**Calculated density of states near the Fermi level and degree of spin polarisation near the Fermi level of crystals of space group P4/nmm**

The table lists the density of states near the Fermi level and degree of spin polarisation near the Fermi level of 9 crystals of space group P4/nmm. We calculate all values with PBE in VASP 6.6.1. The crystal structures come from a prior relaxation with PBEsol.

```
crystal  DOS within 0.2 eV of the Fermi level (states/eV per atom)  degree of spin polarisation (%)
VMnAs                                                         1.08                                3
Mn2Sb                                                         0.91                                8
ZrRuN                                                         0.85                                4
CaMnSi                                                        0.74                                5
LiMnAs                                                        0.63                               26
CaMnBi2                                                       0.62                                9
NaMnP                                                         0.52                               34
LaCrBiO                                                       0.51                               28
LaCrSbO                                                       0.41                               32
```

A higher density of states near the Fermi level mostly goes with a lower degree of spin polarisation near the Fermi level in this set. Compared with ZrRuN, Mn2Sb has a higher density of states near the Fermi level (0.91 states/eV per atom against 0.85 states/eV per atom), yet a higher degree of spin polarisation near the Fermi level (8 % against 4 %), contrary to the trend. LiMnAs and CaMnBi2 show that a similar density of states near the Fermi level (0.63 states/eV per atom, 0.62 states/eV per atom) does not imply a similar degree of spin polarisation near the Fermi level (26 %, 9 %). NaMnP has the highest degree of spin polarisation near the Fermi level in the table (34 %), and VMnAs has the lowest degree of spin polarisation near the Fermi level (3 %).